Calculated band gap and mean nearest-neighbour distance of crystals with the antifluorite structure

The table lists the band gap and mean nearest-neighbour distance of 6 crystals with the antifluorite structure, all calculated with r2SCAN in VASP 6.6.1.

| crystal | band gap (eV) | mean nearest-neighbour distance (Å) |
|---|---|---|
| Li2O | 5.7 | 1.9770 |
| Li2S | 3.9 | 2.4614 |
| Li2Se | 3.5 | 2.5932 |
| Cd2Si | 0.0 | 2.7804 |
| Li2Te | 2.9 | 2.8144 |
| Hg2Ge | 0.0 | 2.8840 |

The band gap drops step by step as one element descends its group: Li2O 5.7 eV, Li2S 3.9 eV, Li2Se 3.5 eV, Li2Te 2.9 eV. On the whole, the mean nearest-neighbour distance falls as the band gap rises: where the band gap is larger, the mean nearest-neighbour distance is mostly smaller. Li2Te and Cd2Si run against this trend: Li2Te has the larger band gap (2.9 eV against 0.0 eV), yet its mean nearest-neighbour distance is larger, 2.8144 Å against 2.7804 Å.